This table holds calculated effective electron mass and mean nearest-neighbour distance of 8 crystals that contain nitrogen. Method: PBEsol, program: VASP.

| crystal | structure | electron mass (mₑ) | mean nearest-neighbour distance (Å) |
|---|---|---|---|
| Sc2AlIn3N6 | P2/m | 0.15 | 2.204 |
| HfGeSn4N8 | Pm | 0.17 | 1.976 |
| ZnGa6SiN8 | P-42m | 0.19 | 1.870 |
| Al5In3N8 | P3m1 | 0.19 | 1.940 |
| NaAuC2N2 | R-3 | 0.21 | 1.526 |
| Y2Sc3In3N8 | Pm | 0.26 | 2.286 |
| YSc3Ga3N7 | R3m | 0.35 | 2.196 |
| ScAl6GaN8 | F-43m | 0.52 | 1.912 |

No clear trend links the effective electron mass to the mean nearest-neighbour distance in these crystals. The mean nearest-neighbour distance is largest for Y2Sc3In3N8, at 2.286 Å, and smallest for NaAuC2N2, at 1.526 Å.